# Crystals of space group Pmn2_1 that contain arsenic compared by lattice parameter c and density

Calculated values of lattice parameter c and density are tabulated for 7 crystals of space group Pmn2_1 that contain arsenic. The method is SCAN and the program VASP 6.6.1. The mean atomic mass needs no calculation beyond the formula itself.

```
crystal  mean atomic mass (u)  c (Å)  density (g/cm³)
Al2AsP                  39.96   6.46            3.076
Al2SbAs                 62.66   5.90            4.015
AlInAsP                 61.92   5.77            4.278
Ga2AsP                  61.34   6.45            4.760
InBAsP                  57.88   5.33            5.120
In2AsP                  83.88   6.94            5.197
Ga2SbAs                 84.03   5.86            5.450
```

In2AsP has the largest lattice parameter c in the table (6.94 Å) and InBAsP the smallest (5.33 Å). Across this table, the lattice parameter c gives no clear guide to the density. With almost equal lattice parameters c, 6.46 Å for Al2AsP and 6.45 Å for Ga2AsP, the two still differ clearly in density (3.076 g/cm³, 4.760 g/cm³). No monotonic trend in the lattice parameter c appears down the group in Al2AsP 6.46 Å, Ga2AsP 6.45 Å, In2AsP 6.94 Å.